## Point defects in crystals that contain ruthenium: calculated density of states near the Fermi level and maximum shift of a host atom

Listed here are 6 point defects in crystals that contain ruthenium together with their density of states near the Fermi level and maximum shift of a host atom, as calculated in Quantum ESPRESSO at the PBEsol level.

```
crystal,crystal structure,defect,DOS within 0.4 eV of the Fermi level (states/eV per atom),max. shift of a host atom (Å)
ZrRu2,P6_3/mmc,"Ru vacancy (site 2 of 2), cell of 35 atoms",1.013,0.0
RuMo,WC type,"Mo vacancy, +1.6% biaxial strain in the (0001) plane, cell of 35 atoms",1.051,0.1
Al4RhRu3,Im-3m,"Al vacancy, cell of 31 atoms",0.740,0.1
Ru2Si,Pnma,"Ru-on-Si antisite, cell of 24 atoms",0.732,0.2
RuB2,Pmmn,"O interstitial, cell of 25 atoms",0.256,0.4
ZrRuP,P-62m,"P vacancy (next to 6 Ru and 3 Zr), cell of 26 atoms",0.478,0.4
```

Crystals with a higher density of states near the Fermi level generally have a smaller maximum shift of a host atom, though not without exception. The tendency does not hold for the Mo vacancy in RuMo and the Ru vacancy in ZrRu2. Although the Mo vacancy in RuMo has a higher density of states near the Fermi level (1.051 states/eV per atom, against 1.013 states/eV per atom for the Ru vacancy in ZrRu2), its maximum shift of a host atom of 0.1 Å is larger than the 0.0 Å of the Ru vacancy in ZrRu2.